I calculated the density, formation energy, volume per atom and density of states near the Fermi level of 9 crystals that contain ruthenium with PBEsol, using VASP 6.6.1, and put the results in the table below.

| crystal | structure | density (g/cm³) | formation energy (eV/atom) | volume per atom (Å³) | DOS within 0.2 eV of the Fermi level (states/eV per atom) |
|---|---|---|---|---|---|
| Al3Ru | P-6m2 | 5.005 | −0.1912 | 15.1 | 0.582 |
| Ta2RuN3 | P-6 | 12.600 | −0.5463 | 11.1 | 0.637 |
| CuAgIrRu | P4mm | 13.862 | 0.1537 | 13.9 | 0.610 |
| TiNbAl3RhRu4 | Amm2 | 8.691 | −0.6831 | 13.9 | 0.400 |
| AgRhRu2 | P3m1 | 12.083 | 0.1545 | 14.2 | 1.067 |
| AlCoNiRu | I-4m2 | 8.548 | −0.1712 | 11.9 | 1.201 |
| Li2RuSb2 | Cmcm | 5.687 | −0.1752 | 20.9 | 0.460 |
| RuSnPb2O6 | P4/mmm | 9.447 | −1.2139 | 12.8 | 0.355 |
| Rh3Ru7 | P3m1 | 12.611 | −0.0014 | 13.4 | 0.953 |

In general, the formation energy and the density of states near the Fermi level go up together here. Where the formation energy is higher, the density of states near the Fermi level tends to be higher too. It doesn't hold for every pair. For CuAgIrRu I get a formation energy of 0.1537 eV/atom and a density of states near the Fermi level of 0.610 states/eV per atom, for AlCoNiRu a formation energy of −0.1712 eV/atom and a density of states near the Fermi level of 1.201 states/eV per atom, so CuAgIrRu has the higher formation energy but its density of states near the Fermi level is lower.

I find almost equal formation energy values for CuAgIrRu and AgRhRu2, 0.1537 eV/atom and 0.1545 eV/atom, but a clear gap in the density of states near the Fermi level, 0.610 states/eV per atom against 1.067 states/eV per atom. I get the highest formation energy for AgRhRu2, 0.1545 eV/atom, and the lowest formation energy for RuSnPb2O6, −1.2139 eV/atom.